For 12 point defects in crystals that contain selenium, the defect formation energy and outward shift of the neighbours were determined by calculation. The method was MACE-MPA-0+D3(BJ) and the code was MACE.

| crystal | crystal structure | defect | defect formation energy (eV) | mean outward shift of neighbours (Å) |
|---|---|---|---|---|
| Th2SeN2 | I4/mmm | Th vacancy, cell of 24 atoms | 10.791 | 0.14 |
| W4TeSe7 | P3m1 | Se vacancy (site 2 of 7), cell of 35 atoms | 3.260 | -0.09 |
| GaSe | P-6m2 | Se vacancy (site 2 of 2), cell of 31 atoms | 2.899 | -0.21 |
| NbGaSe2S2 | Pm | S vacancy (2-fold site), cell of 23 atoms | 1.637 | 0.56 |
| Ga3Te2Se | – | Ga vacancy (site 6 of 6), sheet, cell of 35 atoms | 1.569 | -0.23 |
| Sb4Te5Se | – | Se-on-Sb antisite (next to 1 Se and 5 Te), sheet, cell of 20 atoms | 0.876 | 0.10 |
| Mo4Te2Se3S3 | Pm | Te-on-Se antisite (site 3 of 3), cell of 24 atoms | 0.723 | -0.01 |
| BiSb3Te5Se | Cm | Te-on-Sb antisite (site 2 of 3), cell of 30 atoms | 0.703 | 0.02 |
| Mo2TeSe3 | Pmn2_1 | Te-on-Se antisite (site 2 of 3), cell of 24 atoms | 0.680 | -0.03 |
| Al2TeSe | – | Te-on-Se antisite, sheet, cell of 36 atoms | 0.570 | 0.07 |
| Sb2Te2Se | P1 | Te-on-Se antisite (3-fold site), cell of 30 atoms | 0.251 | 0.04 |
| WMoSeS3 | P3m1 | W-on-Mo antisite (next to 6 S), cell of 36 atoms | 0.105 | 0.00 |

The S vacancy in NbGaSe2S2 shows the largest outward shift of the neighbours of the set (0.56 Å). At the other end lies the Ga vacancy in Ga3Te2Se, with -0.23 Å. Within this set, the defect formation energy shows no evident dependence on the outward shift of the neighbours. The mean outward shift of the neighbours is 0.18 Å for the 3 crystals that contain sulfur and -0.02 Å for all others. Energies are quoted for neutral defects, with the pure elements serving as the reference for exchanged atoms.